Effective hole mass and minimum direct gap for a set of sheets that contain selenium

Below are the effective hole mass and minimum direct gap of 6 sheets that contain selenium. All values come from PBEsol+D3(BJ) calculations run in GPAW. Relaxation of the structures had been done with r2SCAN+D3(BJ) before this step.

| crystal | form | hole mass (mₑ) | minimum direct gap (eV) |
|---|---|---|---|
| AlSe | 4 layers | 0.87 | 2.03 |
| SnSe2 | 2 layers | 0.32 | 0.96 |
| SiSeS | 2 layers | 0.38 | 1.28 |
| GaSe | 3 layers | 2.54 | 1.33 |
| GaSb3Te2SeS3 | single layer | 0.73 | 0.64 |
| InSe | single layer | 3.88 | 1.62 |

The largest minimum direct gap in the table belongs to AlSe, at 2.03 eV, and the smallest to GaSb3Te2SeS3, at 0.64 eV. Where the effective hole mass is larger, the minimum direct gap is usually larger too. The trend does not hold for GaSe and AlSe. Although GaSe has the larger effective hole mass (2.54 mₑ against 0.87 mₑ), its minimum direct gap is smaller: 1.33 eV against 2.03 eV.